Table of minimum direct gaps for crystals that contain selenium

The minimum direct gaps of 13 crystals that contain selenium are given below. These values come from calculations with GLLB-SC in GPAW 26.7.0. All crystal structures had been optimized with PBE before the calculations. One column is not a calculated result. The mean atomic mass follows from the formula of each crystal.

| crystal | structure | mean atomic mass (u) | minimum direct gap (eV) |
|---|---|---|---|
| SnPb2SeS2 | P3m1 | 112.70 | 0.6 |
| MgPb4Se2S3 | Cm | 110.72 | 1.9 |
| In2CdSe4 | I-4 | 93.99 | 1.9 |
| In2CdSe4 | I-42m | 93.99 | 1.6 |
| TaCu3Se4 | P-43m | 85.93 | 3.1 |
| ZnCdSe2 | P3m1 | 83.93 | 1.4 |
| InAgSeS | I2_12_12_1 | 83.43 | 0.9 |
| LiInTeSe | I2_12_12_1 | 82.08 | 2.6 |
| ZrPbSeO2 | P4mm | 81.88 | 3.9 |
| ZnCd3SeS3 | P3m1 | 72.22 | 2.2 |
| Ca2TeSe | R-3m | 71.68 | 4.1 |
| Mg3CdSe4 | P-43m | 62.65 | 3.6 |
| Mg4Se3S | Pm-3m | 45.77 | 4.1 |

Next we compare the mean atomic mass with the minimum direct gap. Crystals with a higher mean atomic mass mostly have a smaller minimum direct gap. An exception to the trend: MgPb4Se2S3 has a higher mean atomic mass than InAgSeS (110.72 u against 83.43 u), but a larger minimum direct gap (1.9 eV against 0.9 eV). Next, compare In2CdSe4 (I-4) with ZnCdSe2. This comparison also goes against the tendency. The mean atomic mass is 93.99 u for In2CdSe4 (I-4) and 83.93 u for ZnCdSe2, so the mean atomic mass of In2CdSe4 (I-4) is higher. The minimum direct gap is 1.9 eV for In2CdSe4 (I-4) and 1.4 eV for ZnCdSe2. Thus the minimum direct gap of In2CdSe4 (I-4) is larger than that of ZnCdSe2. Compare ZnCd3SeS3 and Ca2TeSe. Their mean atomic masses are nearly equal, 72.22 u and 71.68 u. Their minimum direct gaps differ clearly, 2.2 eV against 4.1 eV.